The table below lists the density, Fermi velocity and density of states near the Fermi level of 9 crystals that contain tungsten, all calculated with SCAN in VASP.

```
crystal           density (g/cm³)  mean Fermi velocity (×10⁵ m/s)  DOS within 0.2 eV of the Fermi level (states/eV per atom)
WGeC2 (P-4m2)               9.062                           5.806                                                      0.455
TaWN2 (P3m1)               13.340                           2.757                                                      0.733
NbW (CsCl type)            13.789                           8.701                                                      0.547
Pt2WMo (P4/mmm)            18.862                           4.766                                                      0.694
WP (WC type)               12.498                           7.250                                                      0.350
TaW (Cmmm)                 18.519                           7.101                                                      0.679
TiRu2W (P4/mmm)            12.545                           4.954                                                      0.622
VWN2 (Pmm2)                11.706                           4.074                                                      0.452
WMo2 (CdI2 type)           13.383                           8.177                                                      0.498
```

- Of all crystals in the table, Pt2WMo has the highest density (18.862 g/cm³) and WGeC2 the lowest density (9.062 g/cm³).
- There is a rough trend that the density of states near the Fermi level is higher where the density is higher.
- The trend breaks for NbW and TaWN2. NbW has a density of 13.789 g/cm³ and TaWN2 one of 13.340 g/cm³, yet the density of states near the Fermi level is 0.547 states/eV per atom for NbW and 0.733 states/eV per atom for TaWN2, so lower for NbW.
- Likewise, WP has the higher density when set against WGeC2 (12.498 g/cm³ and 9.062 g/cm³), yet its density of states near the Fermi level is lower, with 0.350 states/eV per atom for WP and 0.455 states/eV per atom for WGeC2.
- The density hardly differs between TaWN2 (13.340 g/cm³) and WMo2 (13.383 g/cm³). The density of states near the Fermi level does, though: 0.733 states/eV per atom for TaWN2, 0.498 states/eV per atom for WMo2.